Values of basal-plane product of resistivity and mean free path, Debye temperature, c-axis Drude plasma energy and volume per atom obtained for crystals that contain titanium

For 11 crystals that contain titanium, the basal-plane product of resistivity and mean free path, Debye temperature, c-axis Drude plasma energy and volume per atom were calculated with PBEsol using VASP 6.6.1, and the results are given in the following table.

```
crystal            basal-plane product of resistivity and mean free path (×10⁻¹⁶ Ω m²)  elastic Debye temperature (K)  c-axis Drude plasma energy (eV)  volume per atom (Å³)
Hf2TiN3 (P-3m1)                                                                    7.3                            590                            7.245                  10.7
TiTaC2 (R-3m)                                                                      9.5                            704                            6.284                  10.5
TiIr2W (P4/mmm)                                                                    6.9                            366                            6.231                  14.7
TiAl2Ir (I-4m2)                                                                   25.1                            398                            6.045                  14.5
TiTaW2 (P4mm)                                                                      5.2                            293                            5.951                  16.2
TiTaAl2 (P4/mmm)                                                                   9.7                            417                            5.363                  16.0
TiAl2Ag (P4/mmm)                                                                  17.4                            401                            5.089                  15.7
Hf2TiN3 (I4/mmm)                                                                   6.1                            581                            4.311                  10.8
Ti3Ni2Mo (P4/mmm)                                                                  7.0                            367                            3.744                  13.9
TiCuW (P4/nmm)                                                                     9.6                            388                            3.647                  14.3
TiB2 (P6/mmm)                                                                     20.9                           1230                            3.393                   8.4
```

No crystal in the table exceeded TiB2 in Debye temperature (1230 K), and none fell below TiTaW2 (293 K). A lower Debye temperature was usually found in the crystals whose volume per atom was larger.

This tendency did not hold for TiTaAl2 and Ti3Ni2Mo. Although TiTaAl2 had the larger volume per atom (16.0 Å³ against 13.9 Å³), its Debye temperature of 417 K was higher than the 367 K of Ti3Ni2Mo. For the 3 crystals in the table that contain tungsten, the Debye temperature averaged 349 K. The remaining crystals averaged 586 K.